**Calculated mean nearest-neighbour distance and effective hole mass of crystals of space group Pm**

Below, 13 crystals of space group Pm are compared by their mean nearest-neighbour distance and effective hole mass. Every entry is a calculated result, obtained with LDA in VASP.

| crystal | mean nearest-neighbour distance (Å) | hole mass (mₑ) |
|---|---|---|
| Mg3Cd4HgSe8 | 2.572 | 0.3 |
| AlGaSbP | 2.412 | 0.3 |
| MgZnCd4SeS5 | 2.424 | 0.3 |
| MgZnCd4S6 | 2.413 | 0.4 |
| Zn5Cd2HgS8 | 2.332 | 0.4 |
| HfGe3Sn4N8 | 1.949 | 0.5 |
| Mg3Zn5O8 | 1.949 | 0.7 |
| BaCaTi2O6 | 2.016 | 1.2 |
| ZrSi5N8 | 1.745 | 1.2 |
| ScAlGa2N4 | 1.915 | 1.4 |
| RbKH4N2 | 1.465 | 1.4 |
| Ta2VSbO10 | 1.885 | 1.8 |
| TaNbO5 | 1.913 | 2.1 |

The mean nearest-neighbour distance ranges from 1.465 Å for RbKH4N2 to 2.572 Å for Mg3Cd4HgSe8. Crystals with a larger effective hole mass tend to have a smaller mean nearest-neighbour distance. TaNbO5 and RbKH4N2 run against this tendency. TaNbO5 has the larger effective hole mass (2.1 mₑ against 1.4 mₑ), yet its mean nearest-neighbour distance is larger (1.913 Å against 1.465 Å).